The following table reports calculated values of the maximum atomic spin moment, mean nearest-neighbour distance and density for 9 crystals that contain scandium, obtained at the PBE level in the unnamed plane-wave code.

```
crystal       structure  max. spin moment of an atom (μB)  mean nearest-neighbour distance (Å)  density (g/cm³)
ScZr2V             Pmm2                              1.35                                3.012            5.457
Ca4Sc2Mn2O11     P4/mmm                              2.27                                2.054            3.841
Gd4Lu3ScO12         P-1                              6.78                                2.191            8.403
La2ScFeO6           R-3                              3.80                                2.113            6.069
Sc2ZrCoO6         Fm-3m                              0.20                                2.032            4.871
ScMnO3             R-3c                              3.27                                1.998            4.587
La2ScTiO6          I4/m                              0.44                                2.117            6.006
Sc3GaCu2O8         R-3m                              0.59                                2.041            4.615
Gd4LuSc3O12         P-1                              6.79                                2.147            7.175
```

Taken together, the entries show the mean nearest-neighbour distance growing with the density in most cases, so that a higher density mostly goes with a larger mean nearest-neighbour distance. One pair that goes against it is La2ScFeO6 and ScZr2V. Although La2ScFeO6 has the higher density, 6.069 g/cm³ compared with 5.457 g/cm³, its mean nearest-neighbour distance of 2.113 Å is smaller than the 3.012 Å of ScZr2V. A further exception is found in Sc2ZrCoO6 and Ca4Sc2Mn2O11: Sc2ZrCoO6 has the higher density (4.871 g/cm³ against 3.841 g/cm³), yet its mean nearest-neighbour distance of 2.032 Å is smaller than the 2.054 Å of Ca4Sc2Mn2O11.